The table below lists the volume per atom and density I have calculated so far for 9 crystals of space group Imm2, using PBEsol in the unnamed code.

| crystal | volume per atom (Å³) | density (g/cm³) |
|---|---|---|
| TaTe | 30.28 | 8.5 |
| BaS | 41.73 | 3.4 |
| LiTi2O4 | 9.79 | 4.0 |
| MoBi | 30.08 | 8.4 |
| NbAs | 23.68 | 5.9 |
| GaSb | 28.53 | 5.6 |
| Os2Ge | 15.69 | 16.0 |
| PbTe | 46.77 | 5.9 |
| Ir | 14.15 | 22.6 |

As far as these results go, there is no clear link between volume per atom and density. I compute density as the mean atomic mass in u divided by the volume per atom in Å³, and multiply by 1.6605 to get g/cm³. I find the largest volume per atom for PbTe, at 46.77 Å³, and the smallest volume per atom for LiTi2O4, at 9.79 Å³.